Band gaps for a set of crystals of space group Pmn2_1 that contain sulfur

We calculate the band gaps of 6 crystals of space group Pmn2_1 that contain sulfur with PBE0, using VASP, and collect the values in the table below. Before these calculations, the crystal structures are relaxed with PBE. We take the mean atomic mass directly from the formula rather than from the calculations.

| crystal | band gap (eV) | mean atomic mass (u) |
|---|---|---|
| NbVS5 | 2.25 | 43.4 |
| MgAg2SiS4 | 3.47 | 49.5 |
| MgAu2SiS4 | 3.49 | 71.8 |
| MgCu2SiS4 | 3.69 | 38.5 |
| Mg3AlBS6 | 4.37 | 27.6 |
| Li2MgSiS4 | 5.23 | 24.3 |

On the whole, the mean atomic mass falls as the band gap rises, with some exceptions. MgAu2SiS4 and NbVS5 go against this tendency: MgAu2SiS4 has the larger band gap (3.49 eV against 2.25 eV), yet its mean atomic mass is higher (71.8 u against 43.4 u). With 3.47 eV and 3.49 eV, the band gap of MgAg2SiS4 and MgAu2SiS4 is almost equal, while the mean atomic mass is 49.5 u for MgAg2SiS4 and 71.8 u for MgAu2SiS4. The band gap ranges from 2.25 eV for NbVS5 to 5.23 eV for Li2MgSiS4.